Calculations with PET-OMAD-S in UPET 0.3.1 gave the elastic constant C44 and mean nearest-neighbour distance of 16 crystals of space group P-4m2, which are listed here.

```
crystal     C44 (GPa)  mean nearest-neighbour distance (Å)
Hg2TeSe            17                                 2.71
Si3Sn              44                                 2.43
Ga2SbP             44                                 2.46
Si7Sn              48                                 2.39
AlTlSb2            26                                 2.73
AlIn3Sb4           29                                 2.77
HgCdTe2            17                                 2.82
CuInS2             32                                 2.33
GeSn4C3            63                                 2.25
Sc2ZnCuSi4         85                                 2.58
BeHgS2             40                                 2.23
La2ZnAgSb4         26                                 3.01
GaInSb2            30                                 2.71
HgCdSe2            22                                 2.64
Cd4Se3S            22                                 2.60
Zn6Te5Se           31                                 2.59
```

The mean nearest-neighbour distance is mostly smaller where the elastic constant C44 is higher, though not in every case. The tendency does not hold for Sc2ZnCuSi4 and BeHgS2. Although Sc2ZnCuSi4 has the higher elastic constant C44, 85 GPa compared with 40 GPa, its mean nearest-neighbour distance of 2.58 Å is larger than the 2.23 Å of BeHgS2.

Likewise, La2ZnAgSb4 has a higher elastic constant C44 than Hg2TeSe (26 GPa and 17 GPa, respectively), while the mean nearest-neighbour distance of La2ZnAgSb4 (3.01 Å) is larger than that of Hg2TeSe (2.71 Å). The 3 crystals that contain silicon have a mean elastic constant C44 of 59 GPa, the others one of 31 GPa.